This table covers 13 point defects in crystals that contain sulfur. For each, it gives the maximum gap near the Fermi level and substitution energy. We calculated them with r2SCAN in VASP.

```
crystal	crystal structure	defect	max. gap near the Fermi level (eV)	substitution energy (eV)
Ag2HgGeTe3S	Cm	Se-doped, cell of 32 atoms	0.23	0.057
CdHgS2	R3m	Se-doped, cell of 28 atoms	0.46	0.066
Ag3SBr	R3	Te-doped, cell of 35 atoms	0.89	0.131
PtS	P4_2/m	Cu-doped, cell of 32 atoms	0.21	0.701
ZnHgS2	P6_3mc	Br-doped, cell of 32 atoms	0.69	0.820
CdCu2GeS4	Pmn2_1	Br-doped, cell of 32 atoms	0.21	1.048
Cd8Se3S5	P3m1	I-doped, cell of 48 atoms	1.04	1.244
SnPb5Te4S2	Pm	Bi-doped, cell of 24 atoms	0.55	1.288
Y2CdS4	spinel	Tl-doped, cell of 28 atoms	0.61	1.339
Zn2SeS	P-4m2	In-doped, cell of 32 atoms	1.73	1.857
Mg4ZnHgSe2S4	Cm	I-doped, cell of 24 atoms	1.45	2.028
Sc2S3	Fddd	As-doped, cell of 40 atoms	0.77	3.164
Al2CdS4	I-4	Ge-doped, cell of 35 atoms	1.97	3.448
```

The 3 crystals that contain selenium have a mean maximum gap near the Fermi level of 1.41 eV. The others have a mean of 0.66 eV. There is a trend between the substitution energy and the maximum gap near the Fermi level. Crystals with a higher substitution energy mostly show a larger maximum gap near the Fermi level. An exception is Bi-doped SnPb5Te4S2. Its substitution energy of 1.288 eV is higher than the 0.131 eV of Te-doped Ag3SBr. Its maximum gap near the Fermi level of 0.55 eV is smaller than the 0.89 eV of Te-doped Ag3SBr. The defects are neutral. Their energies are for atoms exchanged with the pure elements.